**Table of defect formation energy and density of states near the Fermi level for point defects in crystals that contain copper**

Using CP2K 2026.2 and PBE, we obtained the defect formation energy and density of states near the Fermi level of 10 point defects in crystals that contain copper, listed in the table that follows.

| crystal | crystal structure | defect | defect formation energy (eV) | DOS within 0.4 eV of the Fermi level (states/eV per atom) |
|---|---|---|---|---|
| Hf10CuSn7 | P-31m | Hf vacancy (14-fold site), cell of 35 atoms | 1.9 | 0.597 |
| CoCuSi4 | R-3m | Co interstitial, cell of 25 atoms | −0.3 | 0.275 |
| AlCu | R-3m | Cu-on-Al antisite, cell of 32 atoms | 0.3 | 0.323 |
| Ta2Nb2Al10CuAg | I4/mmm | Al-on-Nb antisite, cell of 32 atoms | 1.1 | 0.404 |
| Al5CuWMo | P4/mmm | Mo-on-Cu antisite, cell of 32 atoms | 1.6 | 0.366 |
| Al2Cu | CdI2 type | Cu-on-Al antisite, cell of 27 atoms | −0.1 | 0.293 |
| Al4CuRh | I422 | Al vacancy, cell of 23 atoms | 1.6 | 0.425 |
| InCu2Ag3 | P-6m2 | In vacancy, cell of 23 atoms | −0.6 | 0.303 |
| Li2CuS2 | P-4m2 | Cu vacancy, cell of 29 atoms | 1.6 | 0.554 |
| Cu3AuSn4 | P2/m | Au vacancy, cell of 31 atoms | 0.7 | 0.373 |

The defect formation energy is highest for the Hf vacancy in Hf10CuSn7 (1.9 eV) and lowest for the In vacancy in InCu2Ag3 (−0.6 eV). As a rule, though not a strict one, the density of states near the Fermi level increases along with the defect formation energy. One exception is given by the Mo-on-Cu antisite in Al5CuWMo and the Al-on-Nb antisite in Ta2Nb2Al10CuAg: the defect formation energy is higher for the Mo-on-Cu antisite in Al5CuWMo (1.6 eV) than for the Al-on-Nb antisite in Ta2Nb2Al10CuAg (1.1 eV), while the density of states near the Fermi level is lower for the Mo-on-Cu antisite in Al5CuWMo (0.366 states/eV per atom) than for the Al-on-Nb antisite in Ta2Nb2Al10CuAg (0.404 states/eV per atom).

All defects are neutral, and their energies refer to atoms exchanged with the pure elements.